### Values of maximum zone-centre phonon frequency without LO shift and shear modulus for crystals of three elements

For 7 crystals of three elements, the table gives the maximum zone-centre phonon frequency without LO shift and shear modulus, all calculated in SevenNet 0.13.0 at the SevenNet-l3i5 level.

| crystal | max. phonon at Γ, no LO shift (cm⁻¹) | shear modulus (GPa) |
|---|---|---|
| Y6SnPb (P4/mmm) | 137 | 13 |
| K2Na3F5 (R-3m) | 341 | 21 |
| Si5Ge6Sn (P3m1) | 415 | 30 |
| Nb2WMo3 (Cmm2) | 221 | 44 |
| TiNbSi4 (F222) | 433 | 69 |
| Ta2ZnO6 (P4_2/mnm) | 850 | 76 |
| Hf3CN2 (Immm) | 616 | 134 |

At 850 cm⁻¹, the maximum zone-centre phonon frequency without LO shift of Ta2ZnO6 is the highest maximum zone-centre phonon frequency without LO shift here. The lowest maximum zone-centre phonon frequency without LO shift is that of Y6SnPb, at 137 cm⁻¹. Crystals with a higher maximum zone-centre phonon frequency without LO shift tend to have a higher shear modulus as well. Not every pair fits. The maximum zone-centre phonon frequency without LO shift of K2Na3F5 is higher than that of Nb2WMo3 (341 cm⁻¹ against 221 cm⁻¹), and still the shear modulus of K2Na3F5 is lower (21 GPa against 44 GPa).